Elastic constant C12 and Young's modulus across crystals that contain arsenic

This table lists the elastic constant C12 and Young's modulus of 11 crystals that contain arsenic. We calculate all values with MACE-MPA-0 in MACE 0.3.16.

```
crystal        structure  C12 (GPa)  Young's modulus (GPa)
Cd3As2              Ia-3         39                   32.9
Al2SbAs            P-4m2         28                   73.4
TiIrAs      half-Heusler        165                  119.4
ScPb2AsO6          Fm-3m        106                  181.3
Sr3BAsO3        P6_3/mmc         39                   97.1
Al6GaBAs8           P3m1         62                   85.4
AgAsS2              R-3m         50                   58.8
ScNiAs      half-Heusler         98                  174.9
AlGa4As4P          I-4m2         32                   94.7
WAs               I4_1md        230                  225.9
Al2Ga2AsP3           R3m         59                  108.7
```

The data show a tendency for the elastic constant C12 to follow the Young's modulus, so crystals with a higher Young's modulus mostly show a higher elastic constant C12. The tendency does not hold for AlGa4As4P and AgAsS2. Although AlGa4As4P has a higher Young's modulus (94.7 GPa, against 58.8 GPa for AgAsS2), its elastic constant C12 of 32 GPa is lower than the 50 GPa of AgAsS2.

The elastic constant C12 ranges from 28 GPa for Al2SbAs to 230 GPa for WAs. The mean elastic constant C12 is 45 GPa among the 4 crystals that contain aluminium and 104 GPa among the others.